The table lists 11 crystals of space group R3 with their transverse speed of sound and formation energy. All values come from PET-OMat-S calculations run in UPET.

```
crystal	transverse speed of sound (km/s)	formation energy (eV/atom)
Ca2NbAlS6	2.84	-1.3476
Hf3Si3N8	3.28	-1.2107
Al9CoNi5	4.13	-0.5883
Zr3Sn3N8	2.42	-0.5727
Co3NiSi3Ge	3.54	-0.4590
Al4NiCu3	2.06	-0.2981
Zr3Nb3SnSb	1.83	-0.2665
Pd4Se3S5	1.40	-0.2283
TaWMoAs3	3.09	-0.1802
Si5SnC6	6.28	-0.0379
Ge3Sn3N8	3.06	0.1760
```

For these crystals, the transverse speed of sound and the formation energy show no clear link. 4 of the crystals contain tin. Their average formation energy comes to −0.1753 eV/atom. The other crystals average −0.6160 eV/atom. Ge3Sn3N8 has the highest formation energy here, 0.1760 eV/atom. Ca2NbAlS6 has the lowest, −1.3476 eV/atom.